This entry covers 13 films with (100) faces. Their electron affinity, ionisation energy and minimum direct gap come from HSE06@PBE calculations run in GPAW 26.7.0. Each crystal structure had first been relaxed with r2SCAN, and these calculations build on that.

```json
[
  {"crystal": "CO2(100)", "crystal structure": "P4_12_12", "film": "4.0 Å", "electron affinity (eV)": 2.5, "ionisation energy (eV)": 9.386, "minimum direct gap (eV)": 6.92},
  {"crystal": "SiO2(100)", "crystal structure": "rutile", "film": "8.4 Å", "electron affinity (eV)": 3.3, "ionisation energy (eV)": 10.014, "minimum direct gap (eV)": 6.74},
  {"crystal": "SrCl2(100)", "crystal structure": "Pnnm", "film": "13.2 Å", "electron affinity (eV)": 2.1, "ionisation energy (eV)": 8.482, "minimum direct gap (eV)": 6.38},
  {"crystal": "Al2O3(100)", "crystal structure": "C2/m", "film": "5.8 Å", "electron affinity (eV)": 2.2, "ionisation energy (eV)": 8.338, "minimum direct gap (eV)": 6.22},
  {"crystal": "BaH2(100)", "crystal structure": "Pnma", "film": "6.6 Å", "electron affinity (eV)": 1.8, "ionisation energy (eV)": 5.398, "minimum direct gap (eV)": 3.80},
  {"crystal": "ZrSO(100)", "crystal structure": "P4/nmm", "film": "9.0 Å", "electron affinity (eV)": 3.8, "ionisation energy (eV)": 6.476, "minimum direct gap (eV)": 2.68},
  {"crystal": "Cd2SeS(100)", "crystal structure": "Pmn2_1", "film": "8.4 Å", "electron affinity (eV)": 4.1, "ionisation energy (eV)": 6.462, "minimum direct gap (eV)": 2.32},
  {"crystal": "Mg2Cd2HgTeSe4(100)", "crystal structure": "C2", "film": "4.8 Å", "electron affinity (eV)": 4.1, "ionisation energy (eV)": 6.222, "minimum direct gap (eV)": 2.10},
  {"crystal": "Si3Sn(100)", "crystal structure": "C2/m", "film": "6.6 Å, H-capped", "electron affinity (eV)": 3.3, "ionisation energy (eV)": 5.070, "minimum direct gap (eV)": 1.82},
  {"crystal": "Cs2PdI6(100)", "crystal structure": "I4/mmm", "film": "9.2 Å", "electron affinity (eV)": 4.8, "ionisation energy (eV)": 6.547, "minimum direct gap (eV)": 1.77},
  {"crystal": "Al2GaSb2As(100)", "crystal structure": "Imm2", "film": "8.6 Å", "electron affinity (eV)": 3.7, "ionisation energy (eV)": 5.269, "minimum direct gap (eV)": 1.71},
  {"crystal": "Zn4TeSe2S(100)", "crystal structure": "I-42m", "film": "8.5 Å", "electron affinity (eV)": 3.8, "ionisation energy (eV)": 4.971, "minimum direct gap (eV)": 1.33},
  {"crystal": "GaTlTe2(100)", "crystal structure": "I4/mcm", "film": "4.2 Å", "electron affinity (eV)": 4.3, "ionisation energy (eV)": 5.556, "minimum direct gap (eV)": 1.29}
]
```

In general, where the minimum direct gap is larger, the ionisation energy is higher too, with some exceptions. BaH2(100) and Cs2PdI6(100) go against this: BaH2(100) has a minimum direct gap of 3.80 eV and Cs2PdI6(100) one of 1.77 eV, but the ionisation energy is 5.398 eV for BaH2(100) and 6.547 eV for Cs2PdI6(100), so that of BaH2(100) is lower.